Calculated density of states near the Fermi level, formation energy and lattice parameter a for crystals of space group P-6m2 that contain sulfur

The values of density of states near the Fermi level, formation energy and lattice parameter a shown here for 9 crystals of space group P-6m2 that contain sulfur were obtained from calculations with PBE+D3(BJ), run in GPAW 26.7.0.

```
crystal   DOS within 0.2 eV of the Fermi level (states/eV per atom)  formation energy (eV/atom)  a (Å)
AgGaS2                                                          0.4                     -0.1499   3.79
SnTeS                                                           0.4                     -0.1122   3.61
NbInS4                                                          1.0                     -0.6105   3.40
TaWTe2S2                                                        0.6                     -0.6310   3.37
TaAlS4                                                          0.9                     -0.8635   3.37
NbNiS4                                                          0.5                     -0.7090   3.36
NbCoS4                                                          0.8                     -0.7361   3.27
TaMoS4                                                          0.4                     -1.0857   3.23
VReS4                                                           0.9                     -0.7280   3.13
```

- Of all the entries, AgGaS2 reaches the largest lattice parameter a and VReS4 the smallest, with 3.79 Å and 3.13 Å respectively.
- Crystals with a larger lattice parameter a tend to have a higher formation energy as well, though not in every case.
- The comparison of TaAlS4 with VReS4 runs against the tendency: the lattice parameter a of TaAlS4 is larger (3.37 Å against 3.13 Å), whereas its formation energy is lower (-0.8635 eV/atom against -0.7280 eV/atom).